# Maximum atomic spin moment and gap between filled and empty levels of point defects in crystals that contain lithium

The table below lists the maximum atomic spin moment and gap between filled and empty levels of 8 point defects in crystals that contain lithium, all calculated with HSE06 in the unnamed code. A relaxation with PBEsol provided the crystal structures for these calculations.

| crystal | crystal structure | defect | max. spin moment of an atom (μB) | gap between filled and empty levels (eV) |
|---|---|---|---|---|
| LiAlO2 | P4_12_12 | Co-doped, cell of 32 atoms | 2.9 | 3.602 |
| CsLiMoO4 | F-43m | Mg-doped, cell of 28 atoms | 0.1 | 0.000 |
| Li2AlGaO4 | C2/m | Al vacancy, cell of 31 atoms | 0.5 | 0.000 |
| LiTa2AgO6 | R3 | Ta vacancy (site 2 of 2), cell of 39 atoms | 0.6 | 0.000 |
| LiH | rock salt | H vacancy, cell of 53 atoms | 0.0 | 1.350 |
| Li2TaNbO6 | R3 | Mo-doped, cell of 40 atoms | 0.5 | 0.000 |
| NaLiCr2F8 | Immm | Pb-doped, cell of 36 atoms | 2.4 | 0.834 |
| KLi4NbO5 | P-1 | W-doped, cell of 44 atoms | 0.4 | 1.764 |

The gap between filled and empty levels and the maximum atomic spin moment do not seem to follow each other here in any clear way.